Below are 8 crystals of space group P3m1 with their minimum direct gap, mean nearest-neighbour distance, effective hole mass and density. All values are calculated: PBEsol, run in Quantum ESPRESSO.

```
crystal	minimum direct gap (eV)	mean nearest-neighbour distance (Å)	hole mass (mₑ)	density (g/cm³)
TiSi2GeO8	4.67	1.6628	1.91	2.2
Si2Ge	1.16	2.3722	0.17	3.4
Be3CdSeS3	2.06	2.1413	0.69	3.8
Sc2GaN3	2.41	2.0215	3.43	4.2
Zn3Cd3SeS5	1.13	2.3894	0.33	4.8
TiGeC2	1.37	1.9947	1.31	4.8
Zn2Cd2TeSe3	0.43	2.5282	0.19	5.6
LaYSe3	1.61	2.8878	0.30	5.7
```

The effective hole mass and the mean nearest-neighbour distance tend to move in opposite directions here. One exception: LaYSe3 has a larger effective hole mass than Si2Ge, 0.30 mₑ against 0.17 mₑ, but its mean nearest-neighbour distance is larger, 2.8878 Å against 2.3722 Å. The 4 crystals that contain selenium have a mean effective hole mass of 0.38 mₑ. The others average 1.71 mₑ. I cannot tell from these calculations whether every crystal here can be made. Some of them exist only on paper.